## Computed values of gap between filled and empty levels, defect formation energy and maximum shift of a host atom across tellurium vacancies

For 15 tellurium vacancies, the gap between filled and empty levels, defect formation energy and maximum shift of a host atom were calculated with r2SCAN+rVV10 using VASP. The results are collected in the following table.

```
crystal      crystal structure                                                defect  gap between filled and empty levels (eV)  defect formation energy (eV)  max. shift of a host atom (Å)
GeSnTeS                    R3m                          Te vacancy, cell of 27 atoms                                     0.000                         2.121                          0.725
WMoTe2Se2                 P3m1           Te vacancy (next to 3 Mo), cell of 23 atoms                                     0.000                         2.599                          0.081
W3MoTe4Se4                  Pm            Te vacancy (site 1 of 4), cell of 23 atoms                                     0.000                         2.841                          0.131
Ge2TeSe                    R3m                          Te vacancy, cell of 27 atoms                                     0.054                         2.672                          0.316
ZrPtTeS3                  P3m1                          Te vacancy, cell of 23 atoms                                     0.064                         1.938                          0.135
SnSb2Te4                  R-3m            Te vacancy (3-fold site), cell of 27 atoms                                     0.079                         1.801                          0.121
Mo4Te3Se3S2               P3m1            Te vacancy (site 2 of 3), cell of 35 atoms                                     0.080                         1.999                          0.076
GeSb2Te4                   R3m           Te vacancy (next to 3 Sb), cell of 27 atoms                                     0.136                         1.625                          0.155
W2Mo2Te5Se3               P3m1            Te vacancy (site 1 of 5), cell of 35 atoms                                     0.139                         2.762                          0.088
GeBiSbTe4                  R3m  Te vacancy (next to 3 Ge and 3 Sb), cell of 27 atoms                                     0.169                         2.231                          0.244
Mo2TeS3                   P3m1                          Te vacancy, cell of 23 atoms                                     0.226                         1.561                          0.089
GeBi2Te4                   R3m  Te vacancy (next to 3 Bi and 3 Ge), cell of 27 atoms                                     0.273                         1.905                          0.188
MoTeSe                      Cm            Te vacancy (site 1 of 4), cell of 23 atoms                                     0.339                         2.387                          0.151
MgSnTeS                    R3m                          Te vacancy, cell of 27 atoms                                     0.372                         1.708                          0.391
Mo2TeSe2S                 P3m1                          Te vacancy, cell of 23 atoms                                     0.515                         2.009                          0.099
```

The largest maximum shift of a host atom in the table belongs to the Te vacancy in GeSnTeS (0.725 Å), the smallest to the Te vacancy in Mo4Te3Se3S2 (0.076 Å). For the crystals listed, the maximum shift of a host atom gives no reliable indication of the defect formation energy. The Te vacancy in W2Mo2Te5Se3 and the Te vacancy in Mo2TeS3 differ little in maximum shift of a host atom, with 0.088 Å and 0.089 Å respectively, but considerably in defect formation energy, with 2.762 eV and 1.561 eV. All defects are treated as neutral, and their energies refer to atoms exchanged with the pure elements.